### Worked example: degree of spin polarisation near the Fermi level and net spin moment per atom of crystals that contain iron

The degree of spin polarisation near the Fermi level and net spin moment per atom of 13 crystals that contain iron were calculated with WC. The program was FLEUR. The results are in the table. The structures used here come from an earlier relaxation with PBE.

```
crystal      structure  degree of spin polarisation (%)  net moment per atom (μB)
Fe3Co2Pd5         C2/m                            67.62                      1.45
FeGe         NiAs type                            21.09                      0.81
FeNi            P4/nmm                            38.19                      1.54
Fe3NiB4             Pm                            62.74                      0.31
CrFeAs2          P-3m1                            39.21                      0.63
Fe2Co2NiPd3       P2/m                            68.89                      1.41
FePd              R-3m                            69.04                      1.62
FeCo2Te4          C2/m                            14.45                      0.20
Fe2CoNi             Cm                            57.89                      1.84
Fe3Co5            Pmm2                            65.34                      2.08
FeCo              C2/m                            63.97                      2.16
CsKFe4As4         Cmmm                            66.03                      0.31
FeGe             P2_13                            72.85                      0.52
```

Compare the degree of spin polarisation near the Fermi level with the net spin moment per atom. No clear pattern appears. 3 crystals in the table contain palladium. Their mean degree of spin polarisation near the Fermi level is 68.52 %. The other crystals have a mean degree of spin polarisation near the Fermi level of 50.18 %.